Results for carbon-doped crystals: substitution energy and change in volume per atom

The substitution energy and change in volume per atom of 8 carbon-doped crystals were computed with PBEsol. VASP was used for all runs, and the table shows the results.

```json
[
  {"crystal": "YScAl4N6", "crystal structure": "Cm", "defect": "C-doped, cell of 36 atoms", "substitution energy (eV)": 4.684, "change in volume (%)": 0.86},
  {"crystal": "ScInN2", "crystal structure": "R-3m", "defect": "C-doped, cell of 28 atoms", "substitution energy (eV)": 3.628, "change in volume (%)": 0.78},
  {"crystal": "Sc3AlN4", "crystal structure": "Pmmm", "defect": "C-doped, +0.75% biaxial strain in the (100) plane, cell of 32 atoms", "substitution energy (eV)": 4.212, "change in volume (%)": 0.42},
  {"crystal": "YGa4InN6", "crystal structure": "P3m1", "defect": "C-doped, cell of 36 atoms", "substitution energy (eV)": 3.260, "change in volume (%)": 0.38},
  {"crystal": "In3P2N", "crystal structure": "Pm", "defect": "C-doped, cell of 24 atoms", "substitution energy (eV)": 2.225, "change in volume (%)": 0.33},
  {"crystal": "TaNb2N3", "crystal structure": "Cm", "defect": "C-doped, cell of 36 atoms", "substitution energy (eV)": 1.910, "change in volume (%)": 0.23},
  {"crystal": "RuB2", "crystal structure": "Pmmn", "defect": "C-doped, cell of 24 atoms", "substitution energy (eV)": 1.982, "change in volume (%)": -0.43},
  {"crystal": "Al2Ga3SbAs4", "crystal structure": "R3m", "defect": "C-doped, cell of 30 atoms", "substitution energy (eV)": 2.281, "change in volume (%)": -4.63}
]
```

The substitution energy is highest for C-doped YScAl4N6 (4.684 eV) and lowest for C-doped TaNb2N3 (1.910 eV). Crystals with a higher substitution energy mostly have a larger change in volume per atom as well.

An exception to the trend: C-doped Al2Ga3SbAs4 has a higher substitution energy than C-doped TaNb2N3 (2.281 eV against 1.910 eV), but a smaller change in volume per atom (-4.63 % against 0.23 %). The 3 crystals that contain scandium have a mean substitution energy of 4.175 eV. The others have a mean of 2.332 eV. The defect energies are for neutral defects. Atoms are exchanged with the pure elements.